**The elastic constant C13, Young's modulus and minimum optical phonon frequency of crystals of space group P4/mmm**

We look at the elastic constant C13, Young's modulus and minimum optical phonon frequency of 11 crystals of space group P4/mmm. The numbers are calculated, not measured. The method is PET-OMat-S, and the program is UPET 0.3.1. Note the difference in origin: the mean atomic mass is set by the formula, while the other values are calculated.

```
crystal    C13 (GPa)  Young's modulus (GPa)  min. optical phonon at Γ (cm⁻¹)  mean atomic mass (u)
In4AuPd         42.5                     65                               70                127.11
Zr2NiAg         98.2                     62                               95                 87.25
Nb2Ru9Mo       211.3                    318                               90                 99.28
Y2ZnPdSn4       50.0                     62                               43                103.06
VCr5Co4        136.0                    217                               81                 54.67
Al9CuAg2        67.2                     20                               23                 43.51
TiTaIr2        183.5                    249                               80                153.31
MnFe2Co3       108.6                    190                              104                 57.24
Ti2CuPt        143.7                     89                               97                 88.59
Al2PtIr        167.6                    199                               59                110.32
IrRuSi4        149.2                    127                              111                 67.61
```

A higher elastic constant C13 usually means a higher Young's modulus in this table. The link is a tendency, not an exact one. An exception appears with Al9CuAg2 and In4AuPd. Of the two, Al9CuAg2 has the higher elastic constant C13: 67.2 GPa versus 42.5 GPa. Its Young's modulus, however, is lower: 20 GPa versus 65 GPa. The Young's modulus is highest for Nb2Ru9Mo (318 GPa). It is lowest for Al9CuAg2 (20 GPa).